For 10 crystals of two elements, the following table gives the density, maximum zone-centre phonon frequency without LO shift, minimum optical phonon frequency and band gap as calculated with revPBE+D3 in SIESTA 5.4.2.

| crystal | density (g/cm³) | max. phonon at Γ, no LO shift (cm⁻¹) | min. optical phonon at Γ (cm⁻¹) | band gap (eV) |
|---|---|---|---|---|
| HgTe (wurtzite) | 7.750 | 148 | 20 | 0.00 |
| HgS (wurtzite) | 7.546 | 291 | 15 | 0.00 |
| Cu2O (Pn-3m) | 5.958 | 619 | -38 | 0.44 |
| ZnO (wurtzite) | 5.460 | 519 | 99 | 1.09 |
| ZnSe (wurtzite) | 5.179 | 226 | 46 | 1.64 |
| LaI3 (P6_3/m) | 5.490 | 122 | 55 | 2.27 |
| ZnS (wurtzite) | 4.116 | 349 | 54 | 2.65 |
| LaBr3 (P6_3/m) | 5.062 | 165 | 74 | 3.09 |
| LaCl3 (P6_3/m) | 3.842 | 261 | 83 | 3.81 |
| BN (wurtzite) | 3.474 | 1126 | 486 | 5.40 |

The density ranges from 3.474 g/cm³ for BN to 7.750 g/cm³ for HgTe. Crystals with a higher density tend to have a smaller band gap, though the relation is not strict. An exception is LaI3: its density of 5.490 g/cm³ is higher than that of ZnO (5.460 g/cm³), while its band gap of 2.27 eV is larger than that of ZnO (1.09 eV). The series ZnO 5.460 g/cm³, ZnS 4.116 g/cm³, ZnSe 5.179 g/cm³ replaces one element by the next one down its group, but the density does not change in one direction throughout.

Band gaps calculated with revPBE+D3 are usually smaller than measured ones. Negative entries in the phonon table represent imaginary frequencies. Where such a value appears, the structure is unstable in the form given.